**Point defects in crystals that contain gallium: distance to the site's neighbours, change in volume per atom and density of states near the Fermi level**

VASP 6.6.1 calculations at the PBE level gave the distance to the site's neighbours, change in volume per atom and density of states near the Fermi level of the 9 point defects in crystals that contain gallium listed here.

| crystal | crystal structure | defect | mean distance to neighbours (Å) | change in volume (%) | DOS within 0.4 eV of the Fermi level (states/eV per atom) |
|---|---|---|---|---|---|
| GaSb | I-4m2 | 6.25% Sn | 3.122 | 1.392 | 0.41 |
| GaMo6As | Pm-3 | Sn-doped, cell of 32 atoms | 2.838 | 1.302 | 0.53 |
| Ga2InSb2As | P3m1 | Sn-doped, cell of 24 atoms | 2.753 | -0.374 | 0.13 |
| Ga5Bi3P2 | Imm2 | 10% Si | 2.706 | 0.529 | 0.17 |
| GaIn2SbAs2 | P3m1 | Mg-doped, cell of 24 atoms | 2.656 | -1.168 | 0.13 |
| AlGa3Bi2As2 | Pm | 16.7% Si | 2.629 | 0.325 | 0.18 |
| AlGaAsN | R3m | S-doped, cell of 28 atoms | 2.375 | -0.525 | 0.10 |
| Ga5AsP2N2 | R3m | 6.67% Mg | 1.984 | -0.240 | 0.10 |
| Al3GaPN3 | P3m1 | 16.7% Zn | 1.968 | 1.046 | 0.09 |

GaSb with 6.25% Sn has the largest distance to the site's neighbours in the table (3.122 Å), and Al3GaPN3 with 16.7% Zn has the smallest (1.968 Å). As a rule, a higher density of states near the Fermi level goes with a larger distance to the site's neighbours in this table.

One exception: AlGa3Bi2As2 with 16.7% Si has a higher density of states near the Fermi level than Sn-doped Ga2InSb2As (0.18 states/eV per atom against 0.13 states/eV per atom), while its distance to the site's neighbours is smaller (2.629 Å against 2.753 Å). The distance to the site's neighbours averages 2.109 Å over the 3 crystals that contain nitrogen and 2.784 Å over all others.